Table of elastic constant C12, elastic constant C13 and minimum optical phonon frequency for crystals of space group P-4m2

The table below lists the elastic constant C12, elastic constant C13 and minimum optical phonon frequency of 10 crystals of space group P-4m2. All values were calculated with PET-OMat-S in UPET.

| crystal | C12 (GPa) | C13 (GPa) | min. optical phonon at Γ (cm⁻¹) |
|---|---|---|---|
| NiPd2PtSi2 | 134.2 | 144.22 | 104.85 |
| ScTaFe3Pt3 | 116.8 | 80.66 | 81.67 |
| V2AgSb3 | 102.1 | 66.17 | 65.16 |
| KVCuN2 | 75.7 | 24.22 | 79.91 |
| RbVCuN2 | 72.9 | 23.52 | 58.14 |
| CsVCuN2 | 65.9 | 25.50 | 43.45 |
| Li12WMoN8 | 46.9 | 31.59 | 155.51 |
| CuInS2 | 32.3 | 54.27 | 63.89 |
| Ca2AgAuSb4 | 29.8 | 34.87 | 11.38 |
| LiInTe2 | 14.4 | 19.50 | 41.39 |

Of all the crystals listed, Li12WMoN8 has the highest minimum optical phonon frequency, at 155.51 cm⁻¹. The lowest value belongs to Ca2AgAuSb4, at 11.38 cm⁻¹. Crystals with a higher elastic constant C12 mostly have a higher minimum optical phonon frequency as well, though this is a tendency and not a strict rule. Compare V2AgSb3 with Li12WMoN8. Although V2AgSb3 has the higher elastic constant C12 (102.1 GPa versus 46.9 GPa), its minimum optical phonon frequency of 65.16 cm⁻¹ is lower than the 155.51 cm⁻¹ of Li12WMoN8.